# Computed values for films that contain selenium: ionisation energy, band gap and surface energy

Below are the ionisation energy, band gap and surface energy of 7 films that contain selenium. All values come from calculations with PBEsol in VASP 6.6.1.

```
crystal        crystal structure    film  ionisation energy (eV)  band gap (eV)  surface energy (J/m²)
Cd3Te2Se(100)              I-4m2   6.8 Å                    5.29          1.342                    0.3
Cd5Te4Se(100)              I-4m2   6.8 Å                    5.27          1.301                    0.3
ScCuSe2(110)               I-42d   4.0 Å                    5.51          1.763                    0.3
PbSe(001)              rock salt  18.3 Å                    4.47          0.670                    0.2
Ge2SeS(010)                   Cm   9.6 Å                    4.70          0.549                    0.4
CdSe(110)            zinc blende  17.2 Å                    5.68          0.968                    0.3
MnSeO3(100)                 Pnma   9.0 Å                    5.20          0.685                    0.5
```

No crystal in the table has an ionisation energy above that of CdSe(110), which is 5.68 eV, and none has one below that of PbSe(001), which is 4.47 eV. Crystals with a larger band gap tend to have a higher ionisation energy as well, though not without exception. Not every pair follows the tendency. Cd3Te2Se(100) has the larger band gap (1.342 eV, compared with 0.968 eV for CdSe(110)), yet its ionisation energy is lower (5.29 eV, compared with 5.68 eV). Among the crystals, 3 contain cadmium. Their mean ionisation energy is 5.41 eV, while the other crystals have a mean of 4.97 eV.